**Computed values of formation energy and density of states near the Fermi level for crystals that contain silicon**

The table below lists the formation energy and density of states near the Fermi level of 11 crystals that contain silicon, all of which I calculated with PBE in Quantum ESPRESSO.

| crystal | structure | formation energy (eV/atom) | DOS within 0.2 eV of the Fermi level (states/eV per atom) |
|---|---|---|---|
| Si3Ge3Sn2 | R3m | 0.110 | 0.1 |
| NbWMoSi6 | Imm2 | -0.433 | 0.3 |
| Co3PdSi3Ge | Pm | -0.425 | 0.3 |
| Ni3PtSiGe3 | Pm | -0.389 | 0.4 |
| Mo2SiC | P-6m2 | -0.122 | 0.4 |
| CoRuSi2 | P2_1 | -0.577 | 0.4 |
| TaSi | Cmmm | -0.230 | 0.4 |
| TiMoSi2Ge2 | F222 | -0.352 | 0.5 |
| SiGe2 | fluorite | 0.392 | 0.5 |
| VSi | Amm2 | -0.353 | 0.6 |
| Mn2FeSi | Heusler | -0.252 | 0.8 |

Comparing the formation energy with the density of states near the Fermi level, I did not see a consistent pattern in these crystals. Of all the crystals in the table, SiGe2 has the highest formation energy (0.392 eV/atom) and CoRuSi2 the lowest (-0.577 eV/atom).